The following table gives 16 films with (0001) faces together with their minimum direct gap, ionisation energy and electron affinity, as obtained from PBEsol calculations run in GPAW. Keep in mind that a different method, PBE, was used to relax the crystal structures before these calculations were done.

| crystal | crystal structure | film | minimum direct gap (eV) | ionisation energy (eV) | electron affinity (eV) |
|---|---|---|---|---|---|
| SrCdPbP2(0001) | – | 15 Å, Pb at the surface | 0.33 | 3.547 | 3.22 |
| SrMgCdP2(0001) | – | 15 Å, Mg at the surface | 1.02 | 3.864 | 2.85 |
| Ge4H(0001) | – | 13 Å, H-capped, H at the surface | 0.15 | 4.185 | 4.04 |
| SrCd2P2(0001) | – | 15 Å, Cd at the surface | 0.62 | 4.284 | 3.66 |
| SiSn(0001) | P-6m2 | 14.1 Å, H-capped | 0.16 | 4.396 | 4.23 |
| Si(0001) | P6_3/mmc | 9.5 Å, H-capped | 1.41 | 4.486 | 3.58 |
| SrZnCdP2(0001) | – | 15 Å, Zn at the surface | 0.41 | 4.995 | 4.58 |
| MgGeO3(0001) | R-3 | 4.6 Å | 3.44 | 5.085 | 1.79 |
| MgSiO3(0001) | R-3 | 18.3 Å | 4.37 | 5.182 | 0.97 |
| GaInO3(0001) | R-3 | 4.8 Å | 1.28 | 5.416 | 4.18 |
| AlGaO3(0001) | R-3 | 4.5 Å | 2.69 | 5.888 | 3.20 |
| Ge3N4(0001) | P6_3/m | 4.7 Å | 0.39 | 6.059 | 5.67 |
| Si2SeO3(0001) | – | 7 Å, Se at the surface | 2.30 | 6.434 | 4.14 |
| Al2O3(0001) | R-3c | 6.6 Å | 4.93 | 6.998 | 2.07 |
| Si2SO3(0001) | – | 7 Å, S at the surface | 2.76 | 7.123 | 4.36 |
| SiO2(0001) | P3_121 | 12.9 Å | 3.73 | 8.396 | 4.71 |

A larger minimum direct gap and a higher ionisation energy tend to go together in these crystals, even if not every crystal fits the pattern. Not every pair follows this pattern. Compare Si(0001) and Ge3N4(0001): Si(0001) has the larger minimum direct gap, 1.41 eV to 0.39 eV, and still its ionisation energy, 4.486 eV, is lower than the 6.059 eV of Ge3N4(0001).